For 18 crystals of three elements, the table gives the mean nearest-neighbour distance and density. These are calculated values, obtained with PET-MAD-S 1.6 in UPET 0.3.1. Note that the mean atomic mass comes from the formula alone, not from the calculations.

| crystal | structure | mean nearest-neighbour distance (Å) | density (g/cm³) | mean atomic mass (u) |
|---|---|---|---|---|
| Na2CuP | Cmcm | 2.5833 | 3.0 | 35.1 |
| Na2PtCl6 | Fm-3m | 2.5597 | 3.4 | 50.4 |
| Al2GaAs3 | Imm2 | 2.4572 | 4.2 | 58.1 |
| Mg2Zn3O5 | R3m | 1.9704 | 4.6 | 32.5 |
| Ga2AsP | P2_1/m | 2.3659 | 4.7 | 61.3 |
| MgZn2O3 | Cmc2_1 | 1.9669 | 4.8 | 33.8 |
| NbSiC2 | P3m1 | 1.9603 | 4.9 | 36.3 |
| Al2InN3 | Cmc2_1 | 1.9364 | 4.9 | 35.1 |
| Zn2TeSe | R3m | 2.5057 | 5.5 | 84.3 |
| Ga2AsN | Cm | 2.0905 | 5.8 | 57.1 |
| La2Se2O | P2_1/c | 2.6513 | 6.1 | 90.4 |
| Zr4CN2 | I-4m2 | 2.2741 | 6.7 | 57.8 |
| HfTi5N6 | C2/m | 2.1085 | 7.0 | 41.8 |
| Hg6Te5Se | Cm | 2.7825 | 7.7 | 160.0 |
| Zr2GaBi | Amm2 | 2.7748 | 8.7 | 115.3 |
| HfNF | P-1 | 2.0566 | 8.7 | 70.5 |
| ScAuTe2 | P4/mmm | 3.1071 | 8.9 | 124.3 |
| TaWC2 | Pmm2 | 2.2144 | 14.6 | 97.2 |

If you sort the crystals by mean atomic mass, the mean nearest-neighbour distance mostly increases along with it, though a few crystals break the pattern. Compare HfNF and Na2CuP. The mean atomic mass is higher for HfNF (70.5 u against 35.1 u), but the mean nearest-neighbour distance of HfNF is smaller (2.0566 Å against 2.5833 Å), contrary to the trend.